Calculated effective electron mass, minimum direct gap and volume per atom for crystals of space group P2_1/m

Below are 10 crystals of space group P2_1/m. For each, the table gives effective electron mass, minimum direct gap and volume per atom as calculated with r2SCAN in VASP 6.6.1.

| crystal | electron mass (mₑ) | minimum direct gap (eV) | volume per atom (Å³) |
|---|---|---|---|
| Ge2SnN4 | 0.20 | 1.6 | 13.75 |
| Si5Sn | 0.27 | 0.5 | 22.22 |
| Si2GeN4 | 0.42 | 4.4 | 11.09 |
| HfTiS4 | 0.52 | 0.9 | 18.88 |
| Na2H3CO4F | 0.58 | 6.0 | 9.60 |
| LuTa3O9 | 1.02 | 4.0 | 12.21 |
| LuScO3 | 1.23 | 4.6 | 11.98 |
| KLaSiS4 | 1.69 | 3.1 | 26.01 |
| TaVS5 | 2.08 | 1.1 | 27.34 |
| Na2ScPCO7 | 4.44 | 5.0 | 13.04 |

Volume per atom and minimum direct gap tend to move in opposite directions. Where the volume per atom is larger, the minimum direct gap is mostly smaller. KLaSiS4 goes against this: its volume per atom is larger than that of HfTiS4 (26.01 Å³ against 18.88 Å³), yet its minimum direct gap is larger (3.1 eV against 0.9 eV).

TaVS5 against Si5Sn is likewise an exception. Volume per atom: 27.34 Å³ for TaVS5, 22.22 Å³ for Si5Sn. Minimum direct gap: 1.1 eV for TaVS5, 0.5 eV for Si5Sn. So TaVS5 has the larger volume per atom but the larger minimum direct gap. The largest minimum direct gap is that of Na2H3CO4F, at 6.0 eV. The smallest minimum direct gap is that of Si5Sn, at 0.5 eV.